# Computed distance to the site's neighbours, density of states near the Fermi level and change in volume per atom for point defects in crystals that contain tin

Below are 15 point defects in crystals that contain tin with their distance to the site's neighbours, density of states near the Fermi level and change in volume per atom. All values were calculated with PBEsol using the unnamed code.

| crystal | crystal structure | defect | mean distance to neighbours (Å) | DOS within 0.4 eV of the Fermi level (states/eV per atom) | change in volume (%) |
|---|---|---|---|---|---|
| GeSn2C | P-4m2 | Al-doped, cell of 32 atoms | 2.28 | 0.2 | -1.9 |
| TiFe2Sn | Heusler | 25% Co | 2.59 | 0.5 | 0.6 |
| CuSn | NiAs type | Ga-doped, cell of 32 atoms | 2.60 | 0.3 | -1.3 |
| Fe3Sn | P6_3/mmc | Al-doped, cell of 24 atoms | 2.62 | 0.8 | -2.1 |
| IrSn2 | fluorite | 12.5% Ge | 2.64 | 0.4 | -2.4 |
| CoCuSn4 | P4/mmm | Fe-doped, cell of 24 atoms | 2.65 | 0.5 | -1.8 |
| GeSn | Imm2 | 20% As | 2.69 | 0.3 | 1.8 |
| ZrHfSn | P-62m | Nb-doped, cell of 27 atoms | 2.79 | 0.6 | -0.6 |
| AuSn | NiAs type | 6.25% Ag | 2.84 | 0.3 | 0.0 |
| Ti2Sn | P6_3/mmc | 12.5% Sb | 2.90 | 1.0 | -0.1 |
| Ir5Sn7 | I4mm | Ga-doped, cell of 36 atoms | 2.94 | 0.4 | -0.8 |
| Sn4As3 | R-3m | Sb-doped, cell of 28 atoms | 2.99 | 0.4 | 1.4 |
| BaZnSnSb2 | Cmc2_1 | Se-doped, cell of 30 atoms | 3.10 | 0.2 | -0.7 |
| In4Sn3Pb | I-42m | Bi-doped, cell of 32 atoms | 3.13 | 0.5 | -0.2 |
| Ag4SnBi | F-43m | Si-doped, cell of 24 atoms | 3.29 | 0.3 | -2.1 |

In this table, the change in volume per atom and the distance to the site's neighbours don't seem to be related in any clear way.